**Calculated maximum gap near the Fermi level and defect formation energy of point defects in crystals that contain oxygen**

The table lists the maximum gap near the Fermi level and defect formation energy of 9 point defects in crystals that contain oxygen, calculated with r2SCAN in VASP.

```
crystal	crystal structure	defect	max. gap near the Fermi level (eV)	defect formation energy (eV)
Si3GeO8	P2/m	Si-on-Ge antisite, cell of 48 atoms	4.962	-3.338
SiGe3O8	C2/m	H interstitial, cell of 37 atoms	3.099	2.929
CdSi2SnO6	C2/c	Sn-on-Cd antisite, cell of 40 atoms	2.978	0.991
HfTiO4	Pc	H interstitial, cell of 25 atoms	2.962	1.138
KLi4NbO5	P-1	O vacancy (site 4 of 5), cell of 43 atoms	2.290	6.576
YTaSi2O8	I-4	O vacancy (site 1 of 2), cell of 23 atoms	1.578	6.066
HfSiGeSnO8	I-4m2	O vacancy (3-fold site), cell of 23 atoms	1.576	3.823
Ti2SiGeO8	Immm	O vacancy (next to 1 Ge, 1 Si and 1 Ti), cell of 35 atoms	1.181	4.885
MgZn3Cd2O6	Cm	Cd vacancy (site 1 of 2), cell of 35 atoms	0.981	5.187
```

The maximum gap near the Fermi level ranges from 0.981 eV for the Cd vacancy in MgZn3Cd2O6 to 4.962 eV for the Si-on-Ge antisite in Si3GeO8. In most pairs of crystals, the one whose defect formation energy is higher has the smaller maximum gap near the Fermi level. The O vacancy in KLi4NbO5 has a higher defect formation energy than the O vacancy in Ti2SiGeO8 (6.576 eV against 4.885 eV), yet its maximum gap near the Fermi level is larger, at 2.290 eV against 1.181 eV.

Each defect is neutral, and its energy is calculated for atoms exchanged with the pure elements.